The table lists the maximum zone-centre phonon frequency without LO shift and volume per atom of 9 crystals of three elements, calculated with LDA in SIESTA 5.4.2. Measured volumes are generally a little larger than those from LDA, so densities from LDA are slightly too high.

```
crystal   structure  max. phonon at Γ, no LO shift (cm⁻¹)  volume per atom (Å³)
CuSiN2        P-6m2                                836.07                10.275
Ge2OF5         C2/m                                803.50                10.993
ZrSiC2       P6_3mc                                820.01                13.054
Hf2In2O7       C2/m                                931.55                14.461
VBiC2           R3m                                732.35                16.365
PtReS4         P2/m                                389.01                16.682
AlGa2As3      I-4m2                                381.43                22.473
Ag2ICl         P3m1                                207.53                28.264
In3SbAs2      I-4m2                                212.33                29.865
```

The maximum zone-centre phonon frequency without LO shift and the volume per atom mostly move in opposite directions: crystals with a higher maximum zone-centre phonon frequency without LO shift usually show a smaller volume per atom. Hf2In2O7 and Ge2OF5 depart from this pattern. The maximum zone-centre phonon frequency without LO shift is higher for Hf2In2O7 (931.55 cm⁻¹) than for Ge2OF5 (803.50 cm⁻¹), yet the volume per atom of Hf2In2O7, at 14.461 Å³, is larger than the 10.993 Å³ found for Ge2OF5. The highest maximum zone-centre phonon frequency without LO shift in the table belongs to Hf2In2O7, the lowest maximum zone-centre phonon frequency without LO shift to Ag2ICl.